This section reports calculated lattice parameter a, product of resistivity and mean free path and maximum zone-centre phonon frequency without LO shift for 6 crystals with the Heusler structure that contain gold. All values come from PBE calculations carried out in VASP.

<table>
<tr><th>crystal</th><th>a (Å)</th><th>resistivity × mean free path (×10⁻¹⁶ Ω m²)</th><th>max. phonon at Γ, no LO shift (cm⁻¹)</th></tr>
<tr><td>Zn2AgAu</td><td>6.36</td><td>8.70</td><td>142</td></tr>
<tr><td>Mg2AgAu</td><td>6.62</td><td>9.78</td><td>241</td></tr>
<tr><td>Cd2AgAu</td><td>6.77</td><td>9.82</td><td>119</td></tr>
<tr><td>LuInAu2</td><td>6.93</td><td>10.80</td><td>110</td></tr>
<tr><td>YInAu2</td><td>7.00</td><td>11.86</td><td>139</td></tr>
<tr><td>CaInAu2</td><td>7.06</td><td>11.67</td><td>184</td></tr>
</table>

At 11.86 ×10⁻¹⁶ Ω m², the product of resistivity and mean free path of YInAu2 exceeds that of every other entry, and at 8.70 ×10⁻¹⁶ Ω m², the product of resistivity and mean free path of Zn2AgAu is below all the rest. On balance, a larger product of resistivity and mean free path goes with a larger lattice parameter a in this set. An exception is YInAu2 compared with CaInAu2: although the product of resistivity and mean free path of YInAu2 is larger (11.86 ×10⁻¹⁶ Ω m² against 11.67 ×10⁻¹⁶ Ω m²), its lattice parameter a is smaller (7.00 Å against 7.06 Å). Averaged over the 3 crystals that contain indium, the product of resistivity and mean free path is 11.44 ×10⁻¹⁶ Ω m². For the remaining crystals the average is 9.43 ×10⁻¹⁶ Ω m².